Table of mean nearest-neighbour distance and density for crystals that contain antimony

Here we collect 9 crystals that contain antimony. For each, the mean nearest-neighbour distance and density were calculated with RPBE, using GPAW 26.7.0.

```
crystal             mean nearest-neighbour distance (Å)  density (g/cm³)
Al2SbAs (P3m1)                                     2.56              3.8
Al3GaSb2As2 (Fmm2)                                 2.58              4.1
Al2InSbAs2 (I-4m2)                                 2.59              4.3
Al2GaInSb2As2 (Pm)                                 2.61              4.5
AlGa2SbAs2 (Imm2)                                  2.54              4.6
Ga2SbAs (P3m1)                                     2.58              5.0
In2SbAs (P3m1)                                     2.76              5.2
Pb2SbCl (P3m1)                                     3.08              5.9
Pb2SbBr (P3m1)                                     3.14              6.1
```

There is a general tendency for the mean nearest-neighbour distance to be larger in crystals whose density is higher. Not every pair follows this. Although AlGa2SbAs2 has a higher density than Al3GaSb2As2 (4.6 g/cm³ against 4.1 g/cm³), its mean nearest-neighbour distance is smaller (2.54 Å against 2.58 Å). The series Al2SbAs 2.56 Å, Ga2SbAs 2.58 Å, In2SbAs 2.76 Å changes only one element, taken from successive rows of one group. The mean nearest-neighbour distance grows at every step.